### Electron–phonon coupling constant, mean nearest-neighbour distance and phonon-limited resistivity at 300 K for a set of crystals of space group P-6m2

We report the electron–phonon coupling constant, mean nearest-neighbour distance and phonon-limited resistivity at 300 K of 10 crystals of space group P-6m2, calculated at the PBEsol level with the unnamed code.

| crystal | electron–phonon coupling λ | mean nearest-neighbour distance (Å) | resistivity from phonons at 300 K (μΩ cm) |
|---|---|---|---|
| InNi6Sn | 0.118 | 2.522 | 16.5 |
| Ni3Cu3Sn2 | 0.217 | 2.560 | 10.5 |
| TiCo6Mo | 0.217 | 2.438 | 13.4 |
| TaAlMoC | 0.337 | 2.292 | 20.9 |
| NbAlMoC | 0.350 | 2.294 | 20.4 |
| Hf2CN | 0.396 | 2.254 | 24.4 |
| ZrTaAlC | 0.413 | 2.387 | 34.8 |
| Ru5Mo | 0.600 | 2.644 | 12.5 |
| Zr5C2N3 | 0.811 | 2.314 | 64.0 |
| VMo3N4 | 0.814 | 2.121 | 27.1 |

Across the set, mean nearest-neighbour distance spans 2.121 Å (VMo3N4) to 2.644 Å (Ru5Mo). Where the mean nearest-neighbour distance is larger, the phonon-limited resistivity at 300 K is usually lower. This does not hold for ZrTaAlC and TaAlMoC: ZrTaAlC has the larger mean nearest-neighbour distance (2.387 Å against 2.292 Å), but its phonon-limited resistivity at 300 K is higher (34.8 μΩ cm against 20.9 μΩ cm). With a mean nearest-neighbour distance of 2.294 Å, NbAlMoC is close to Zr5C2N3 (2.314 Å). Their phonon-limited resistivities at 300 K, however, are 20.4 μΩ cm and 64.0 μΩ cm.